Crystals of space group Pmmm that contain selenium compared by lattice parameters a

For 9 crystals of space group Pmmm that contain selenium, we calculated lattice parameters a with PBE, using CP2K. The results are given in the following table. The mean atomic mass requires no calculation of the crystal. It is obtained from the formula alone.

| crystal | mean atomic mass (u) | a (Å) |
|---|---|---|
| Sc2ZrAs2SeS | 63.1 | 5.32 |
| Sc2ZrAs2Se2 | 69.8 | 5.41 |
| Mg2Pb2Te3Se | 115.6 | 4.39 |
| SnPb3Se2S2 | 120.3 | 4.31 |
| Zn2Pb2Te3Se | 125.9 | 4.31 |
| Ge2Pb2Te3Se | 127.7 | 4.40 |
| Pb2SeS | 131.4 | 4.33 |
| Cd2Pb2Te3Se | 137.6 | 4.41 |
| Sn2Pb2Te3Se | 139.2 | 4.53 |

Crystals that contain tellurium, of which there are 5, show a mean lattice parameter a of 4.41 Å, while the other crystals average 4.84 Å. For these crystals, knowing the lattice parameter a says little about the mean atomic mass.